This table collects calculated mean nearest-neighbour distance and formation energy for 9 crystals of space group I4/mmm that contain oxygen, obtained with SevenNet-l3i5+D3(BJ) in SevenNet. The mean atomic mass is taken from the formula, so it is not an output of the calculations.

\begin{tabular}{lrrr}
\hline
crystal & mean nearest-neighbour distance (Å) & mean atomic mass (u) & formation energy (eV/atom) \\
\hline
Bi2SeO2 & 2.52 & 105.79 & -1.0783 \\
Sr4Bi2O & 2.86 & 112.06 & -1.5417 \\
Sr4Sb2O & 2.82 & 87.14 & -1.6446 \\
Sr4As2O & 2.72 & 73.76 & -1.6823 \\
Ba2PbO4 & 2.29 & 77.98 & -2.0829 \\
Hf2N2O & 2.02 & 80.20 & -2.2729 \\
Li2MgTa2O7 & 2.02 & 42.67 & -2.5685 \\
Na2La2Ti3O10 & 2.01 & 36.91 & -3.0880 \\
Sr2ScNbO6 & 2.17 & 40.91 & -3.1413 \\
\hline
\end{tabular}

Among these crystals, the formation energy is highest for Bi2SeO2 (−1.0783 eV/atom) and lowest for Sr2ScNbO6 (−3.1413 eV/atom). Crystals with a higher mean atomic mass mostly have a higher formation energy as well. Compared with Sr4As2O, Hf2N2O has a higher mean atomic mass (80.20 u against 73.76 u) but a lower formation energy (−2.2729 eV/atom against −1.6823 eV/atom), which runs against the trend. For Sr4As2O −1.6823 eV/atom, Sr4Sb2O −1.6446 eV/atom, Sr4Bi2O −1.5417 eV/atom, one element goes down its group from crystal to crystal, and each step raises the formation energy.